# The minimum optical phonon frequency, density and elastic constant C13 of crystals of space group P-3m1

The minimum optical phonon frequency, density and elastic constant C13 of 17 crystals of space group P-3m1 were calculated with PBE by means of the unnamed code. The values are reported in the table below.

| crystal | min. optical phonon at Γ (cm⁻¹) | density (g/cm³) | C13 (GPa) |
|---|---|---|---|
| TiTaN2 | 186 | 10.219 | 161 |
| TaNbN2 | 171 | 11.486 | 143 |
| HfMoN2 | 147 | 11.382 | 174 |
| NiPtSn2 | 110 | 10.615 | 81 |
| Ba3ZrSn2O9 | 89 | 6.651 | 82 |
| Mn2Pd | 82 | 8.116 | 38 |
| ScAlCu2O4 | 62 | 4.687 | 95 |
| ScGaCu2O4 | 52 | 5.192 | 95 |
| ScInCu2O4 | 45 | 5.352 | 95 |
| MgPb2Te2Se | 45 | 6.976 | 32 |
| CdPb2Te2Se | 37 | 7.619 | 33 |
| MgSnPb4Te6 | 26 | 7.168 | 30 |
| Ag3Br2Cl | 24 | 5.994 | 35 |
| Ag3IBr2 | 20 | 6.412 | 31 |
| SnPb2Te2Se | 13 | 7.329 | 31 |
| La2YAl3O9 | -175 | 6.060 | 94 |
| SnSiO4 | -237 | 2.613 | 75 |

The elastic constant C13 and the minimum optical phonon frequency are broadly related in the same sense, a higher elastic constant C13 usually going with a higher minimum optical phonon frequency. An exception is provided by La2YAl3O9 and MgPb2Te2Se. The elastic constant C13 is higher for La2YAl3O9, at 94 GPa compared with 32 GPa, yet the minimum optical phonon frequency of La2YAl3O9 is lower, at -175 cm⁻¹ compared with 45 cm⁻¹. Imaginary frequencies are given in the table with a negative sign. Their presence shows that the structure, as given, is not stable.